### Data set of crystals of space group Pm: minimum optical phonon frequency, shear modulus and bulk modulus

The minimum optical phonon frequency, shear modulus and bulk modulus listed here for 18 crystals of space group Pm are calculated values. We obtained them with PBEsol in the unnamed code. Keep in mind that the mean atomic mass is fixed by the formula alone and is not a calculated result.

| crystal | mean atomic mass (u) | min. optical phonon at Γ (cm⁻¹) | shear modulus (GPa) | bulk modulus (GPa) |
|---|---|---|---|---|
| Pt4Si3Ge | 117.15 | 19.35 | 69.5 | 186.3 |
| In6Sb3As2P | 102.92 | 30.23 | 22.8 | 49.3 |
| PdPt3TeO3 | 108.41 | 34.79 | 15.1 | 134.2 |
| In2AsP | 83.88 | 39.97 | 28.7 | 60.5 |
| Al2In2BiAs3 | 89.67 | 41.97 | 27.8 | 55.1 |
| Zn4TeSe2S | 72.39 | 44.18 | 27.8 | 62.9 |
| ZrTi2Pb3O9 | 63.50 | 46.07 | 35.8 | 91.9 |
| Al6Sb3As2P | 59.00 | 47.88 | 33.9 | 62.9 |
| AlGaSbP | 62.36 | 51.50 | 37.8 | 66.0 |
| SbAs3 | 86.63 | 63.26 | 29.6 | 51.5 |
| HfSi4GeN8 | 33.97 | 67.67 | 39.4 | 199.1 |
| Al2Ga4SbN5 | 43.72 | 72.74 | 67.4 | 121.2 |
| HfSi7C8 | 29.45 | 90.59 | 125.7 | 206.5 |
| Si4GeSnN8 | 29.70 | 94.32 | 81.8 | 198.7 |
| Ni3PdSi4 | 49.35 | 134.13 | 82.8 | 181.4 |
| Ni4Si3Ge | 48.96 | 137.73 | 83.8 | 175.8 |
| ZrSi2GeO8 | 29.00 | 139.45 | 142.6 | 249.0 |
| Si2GeSnO8 | 31.29 | 149.32 | 142.2 | 245.8 |

Of the crystals listed, Si2GeSnO8 has the highest minimum optical phonon frequency (149.32 cm⁻¹) and Pt4Si3Ge the lowest (19.35 cm⁻¹). Across the table, a higher minimum optical phonon frequency tends to go with a lower mean atomic mass. Compare SbAs3 with ZrTi2Pb3O9. Although SbAs3 has the higher minimum optical phonon frequency (63.26 cm⁻¹, against 46.07 cm⁻¹), its mean atomic mass of 86.63 u is higher than the 63.50 u of ZrTi2Pb3O9. If you separate the 8 crystals that contain silicon from the others, their mean minimum optical phonon frequency is 104.07 cm⁻¹, against 47.26 cm⁻¹ for the remainder.